**Band gap on the k-point mesh and maximum atomic spin moment of crystals that contain oxygen**

We consider 9 crystals that contain oxygen. Their band gap on the k-point mesh and maximum atomic spin moment were calculated with VASP 6.6.1 at the r2SCAN level and are listed below. The geometries entering these calculations come from an earlier relaxation with PBE+U. A gap below 0.1 eV counts as zero. The mean atomic mass is included for reference. It is derived from the formula, not from the calculations.

```
crystal	gap on the k-point mesh (eV)	mean atomic mass (u)	max. spin moment of an atom (μB)
Ti3Mn2Pb5O15 (Pmm2)	0.0	61.18	2.9
CrCd2O4 (Pbam)	0.0	48.69	2.1
Y2NiRuO6 (P2_1/c)	0.3	43.36	1.6
Mn2WO6 (Cmce)	0.0	43.30	3.9
NiTeO4 (P2_1/c)	0.8	41.71	1.7
LiNi5O5F (P4/mmm)	2.2	33.28	1.6
Co2PdP2O8 (P2_1/c)	1.0	31.86	2.8
K4V2O5 (C2/c)	0.6	30.75	1.6
Na4Li2Mn3O6 (C2/c)	1.0	24.44	4.4
```

As the mean atomic mass increases, the band gap on the k-point mesh mostly decreases. An exception is LiNi5O5F. Its mean atomic mass of 33.28 u exceeds the 30.75 u of K4V2O5, but its band gap on the k-point mesh, 2.2 eV, is larger than that of K4V2O5, 0.6 eV.